Point defects in crystals that contain titanium: computed defect formation energy and outward shift of the neighbours

This entry collects defect formation energy and outward shift of the neighbours of 14 point defects in crystals that contain titanium, each obtained with PBEsol in VASP.

| crystal | crystal structure | defect | defect formation energy (eV) | mean outward shift of neighbours (Å) |
|---|---|---|---|---|
| ZrTiPb2O6 | Pmm2 | Pb vacancy, cell of 29 atoms | 3.8 | 0.209 |
| Ti2AlN | P6_3/mmc | N vacancy, cell of 31 atoms | 5.1 | 0.055 |
| HfTi2GeO8 | Cmm2 | O vacancy (site 2 of 4), cell of 23 atoms | 5.6 | 0.084 |
| TiSnPb2O6 | Amm2 | O vacancy (site 4 of 5), cell of 29 atoms | 3.4 | -0.309 |
| Hf2TiSi6 | C222 | Si-on-Ti antisite, cell of 36 atoms | 3.4 | 0.133 |
| TiNbO4 | Pmma | Ti vacancy, cell of 23 atoms | 3.6 | 0.191 |
| Sr3TiNb2O9 | P-3m1 | Nb-on-Sr antisite (site 1 of 2), cell of 30 atoms | 6.4 | 0.013 |
| ZrTi3Si3Ge | Pm | Si vacancy (site 2 of 3), cell of 31 atoms | 2.6 | -0.021 |
| TiGeO4 | Cmmm | Ti vacancy, cell of 23 atoms | 14.9 | 0.114 |
| BaSrTi2O6 | I4mm | O vacancy (5-fold site), cell of 29 atoms | 5.5 | 0.100 |
| HfTiO4 | P2_1/m | Hf-on-Ti antisite, cell of 24 atoms | -1.0 | 0.085 |
| TiO2 | P6_422 | O vacancy, cell of 26 atoms | 6.1 | -0.163 |
| Sr2HfTiO6 | I4/m | O vacancy (4-fold site), cell of 29 atoms | 6.4 | 0.039 |
| HfTi2CN2 | P3m1 | Ti vacancy (next to 6 N), +2.4% biaxial strain in the (0001) plane, cell of 23 atoms | 4.3 | 0.103 |

The defect formation energy ranges from -1.0 eV for the Hf-on-Ti antisite in HfTiO4 to 14.9 eV for the Ti vacancy in TiGeO4. The table gives no sign of a systematic relation between defect formation energy and outward shift of the neighbours. Averaged over the 3 crystals that contain germanium, the defect formation energy is 7.7 eV, compared with 4.3 eV for the rest.

Each defect is neutral, and atoms that are added or removed are exchanged with the pure elements.